# Calculated densities of states at the Fermi level of crystals of two elements

I used VASP 6.6.1 with LDA to calculate the densities of states at the Fermi level of 15 crystals of two elements. The table collects the results. The structures used here were relaxed beforehand with PBE. No calculation was needed for the mean atomic mass, since the formula fixes it.

```json
[
  {"crystal": "RhRu", "structure": "CsCl type", "DOS at the Fermi level (states/eV per atom)": 2.5, "mean atomic mass (u)": 101.99},
  {"crystal": "Fe4C", "structure": "Pm-3m", "DOS at the Fermi level (states/eV per atom)": 1.3, "mean atomic mass (u)": 47.08},
  {"crystal": "Ru4C", "structure": "Pm-3m", "DOS at the Fermi level (states/eV per atom)": 1.2, "mean atomic mass (u)": 83.26},
  {"crystal": "Ir4C", "structure": "Pm-3m", "DOS at the Fermi level (states/eV per atom)": 1.2, "mean atomic mass (u)": 156.18},
  {"crystal": "MoO2", "structure": "P4_2/mnm", "DOS at the Fermi level (states/eV per atom)": 1.1, "mean atomic mass (u)": 42.65},
  {"crystal": "RhRu", "structure": "P2/m", "DOS at the Fermi level (states/eV per atom)": 1.1, "mean atomic mass (u)": 101.99},
  {"crystal": "Pt4C", "structure": "Pm-3m", "DOS at the Fermi level (states/eV per atom)": 1.1, "mean atomic mass (u)": 158.47},
  {"crystal": "RhRu", "structure": "R-3m", "DOS at the Fermi level (states/eV per atom)": 1.0, "mean atomic mass (u)": 101.99},
  {"crystal": "Pd4C", "structure": "Pm-3m", "DOS at the Fermi level (states/eV per atom)": 0.9, "mean atomic mass (u)": 87.54},
  {"crystal": "NbC", "structure": "rock salt", "DOS at the Fermi level (states/eV per atom)": 0.4, "mean atomic mass (u)": 52.46},
  {"crystal": "Si2C", "structure": "C2/m", "DOS at the Fermi level (states/eV per atom)": 0.2, "mean atomic mass (u)": 22.73},
  {"crystal": "Ge3C", "structure": "R3m", "DOS at the Fermi level (states/eV per atom)": 0.1, "mean atomic mass (u)": 57.48},
  {"crystal": "Si9Pb", "structure": "R3m", "DOS at the Fermi level (states/eV per atom)": 0.1, "mean atomic mass (u)": 46.00},
  {"crystal": "GeSn3", "structure": "P3m1", "DOS at the Fermi level (states/eV per atom)": 0.1, "mean atomic mass (u)": 107.19},
  {"crystal": "Si2Pb", "structure": "C2/m", "DOS at the Fermi level (states/eV per atom)": 0.1, "mean atomic mass (u)": 87.79}
]
```

Knowing the mean atomic mass of a crystal in this table tells little about its density of states at the Fermi level. Separating out the 3 crystals that contain rhodium gives a mean density of states at the Fermi level of 1.5 states/eV per atom for them and 0.7 states/eV per atom for the rest.